# The mean nearest-neighbour distance, electron affinity, ionisation energy and surface energy of films with (110) faces

For this exercise, the mean nearest-neighbour distance, electron affinity, ionisation energy and surface energy of 16 films with (110) faces were calculated with r2SCAN, using VASP, and collected in the table below.

```
crystal       crystal structure    film  mean nearest-neighbour distance (Å)  electron affinity (eV)  ionisation energy (eV)  surface energy (J/m²)
BaO2(110)                I4/mmm  13.3 Å                                 1.89                   0.569                   3.359                    0.5
Rb2ICl(110)              P4/mmm   8.8 Å                                 3.47                   1.189                   5.484                    0.1
RbBr(110)             rock salt   9.9 Å                                 3.37                   1.247                   5.721                    0.2
SrS(110)              rock salt   8.5 Å                                 2.89                   1.593                   4.345                    0.9
AlN(110)            zinc blende  20.1 Å                                 1.87                   2.510                   5.829                    2.5
MgZnSe2(110)              I-42d   4.1 Å                                 2.40                   3.099                   6.405                    0.4
BeSe(110)           zinc blende   9.1 Å                                 2.19                   3.539                   6.275                    0.6
AgGaS2(110)               I-42d   4.1 Å                                 2.27                   3.615                   6.527                    0.4
TiRhAs(110)        half-Heusler  10.3 Å                                 2.47                   4.037                   4.149                    1.8
TiO2(110)              I4_1/amd   6.7 Å                                 1.85                   4.220                   6.815                    1.5
CdGeAs2(110)              I-42d   4.2 Å                                 2.41                   4.392                   5.540                    0.5
AlAs(110)           zinc blende  10.0 Å                                 2.44                   4.453                   5.617                    0.9
SiO2(110)                C222_1  13.1 Å                                 1.59                   4.513                   7.146                    1.9
SnS2(110)                 I-42d   7.8 Å                                 2.34                   4.747                   6.776                    0.6
HfSnS4(110)                Imma  10.4 Å                                 2.45                   5.027                   6.458                    0.4
HfSnO4(110)              I4_1md   7.3 Å                                 2.00                   5.145                   8.062                    1.5
```

Crystals with a higher ionisation energy mostly had a larger electron affinity as well, though the tendency was not strict. This did not hold for RbBr(110) and TiRhAs(110). Although the ionisation energy was higher for RbBr(110) (5.721 eV) than for TiRhAs(110) (4.149 eV), the electron affinity of RbBr(110) (1.247 eV) was smaller than that of TiRhAs(110) (4.037 eV). The crystals RbBr(110) and AlAs(110) had nearly the same ionisation energy, 5.721 eV and 5.617 eV, but clearly different electron affinities, 1.247 eV and 4.453 eV.